Table of lattice parameters a for crystals of space group P-42m

Using the chgnet package and CHGNet 0.3.0, we calculated the lattice parameters a for 11 crystals of space group P-42m, and the table shows the results. Unlike the other properties, the mean atomic mass needs no calculation beyond simple arithmetic, since it comes straight from the formula.

| crystal | a (Å) | mean atomic mass (u) |
|---|---|---|
| ZnCdHg2Te4 | 6.510 | 136.2 |
| ZrHf3O8 | 5.099 | 62.9 |
| AlGaIn2P4 | 5.710 | 56.3 |
| Hf2TiMoO8 | 5.105 | 52.4 |
| Hf2TiNbO8 | 5.110 | 52.1 |
| ZrHf2TiO8 | 5.079 | 52.0 |
| NaLi2TiCuSe4 | 6.301 | 51.6 |
| Hf2TiGeO8 | 5.121 | 50.5 |
| Al2GaInP4 | 5.612 | 45.3 |
| Li2VCuS4 | 5.884 | 32.1 |
| Ti4H5 | 4.254 | 21.8 |

Of all the crystals here, ZnCdHg2Te4 has the largest lattice parameter a (6.510 Å) and Ti4H5 the smallest (4.254 Å). Knowing the mean atomic mass of a crystal here tells you little about its lattice parameter a.